**Maximum zone-centre phonon frequency without LO shift and Debye temperature computed for crystals with the Heusler structure**

Here are 8 crystals with the Heusler structure. For each I give the maximum zone-centre phonon frequency without LO shift and Debye temperature as I calculated them at the PBEsol level with VASP 6.6.1.

| crystal | max. phonon at Γ, no LO shift (cm⁻¹) | elastic Debye temperature (K) |
|---|---|---|
| Ac2ZnHg | 88 | 159.94 |
| YPd2Pb | 156 | 193.51 |
| LuTlCu2 | 156 | 232.68 |
| RuWSi2 | 322 | 363.65 |
| VInFe2 | 269 | 447.97 |
| LiAl2Ru | 456 | 503.40 |
| Mn2MoSi | 338 | 575.08 |
| CrAlFe2 | 394 | 610.97 |

The spread in maximum zone-centre phonon frequency without LO shift is set by LiAl2Ru, at 456 cm⁻¹, and Ac2ZnHg, at 88 cm⁻¹. I see a general trend: a higher Debye temperature usually comes with a higher maximum zone-centre phonon frequency without LO shift. Compare VInFe2 with RuWSi2. The Debye temperature of VInFe2 is 447.97 K, that of RuWSi2 363.65 K, but the maximum zone-centre phonon frequency without LO shift of VInFe2, 269 cm⁻¹, is lower than that of RuWSi2, 322 cm⁻¹.